## Comparing crystals of the CsCl type by lattice parameter a, linear thermal expansion coefficient at 300 K and Debye temperature

The table below lists the lattice parameter a, linear thermal expansion coefficient at 300 K and Debye temperature of 16 crystals of the CsCl type, all calculated with PBEsol in Quantum ESPRESSO.

| crystal | a (Å) | linear thermal expansion at 300 K (×10⁻⁶/K) | elastic Debye temperature (K) |
|---|---|---|---|
| CsCl | 4.06 | 49.94 | 166 |
| YMg | 3.76 | 14.27 | 274 |
| SrCd | 3.98 | 21.80 | 192 |
| RbCl | 3.88 | 51.04 | 197 |
| GaCo | 2.84 | 11.59 | 422 |
| GaIr | 3.02 | 9.58 | 254 |
| RbI | 4.35 | 53.86 | 130 |
| VMo | 3.03 | 6.08 | 414 |
| TiBe | 2.91 | 7.39 | 644 |
| ScNi | 3.12 | 11.68 | 402 |
| AlNi | 2.86 | 11.77 | 526 |
| CsBr | 4.23 | 49.95 | 141 |
| MgTl | 3.62 | 28.50 | 101 |
| NbMo | 3.19 | 5.46 | 402 |
| LiPd | 2.94 | 18.62 | 309 |
| MnSi | 2.77 | 10.57 | 651 |

Looking down the column, RbI has the largest lattice parameter a in the table (4.35 Å), while MnSi has the smallest (2.77 Å). As a general pattern, the lattice parameter a tends to be smaller where the Debye temperature is higher. Some crystals may not follow it. Exceptions do occur, such as CsCl compared with MgTl. With 166 K against 101 K, CsCl has the higher Debye temperature, but its lattice parameter a (4.06 Å) is larger than that of MgTl (3.62 Å).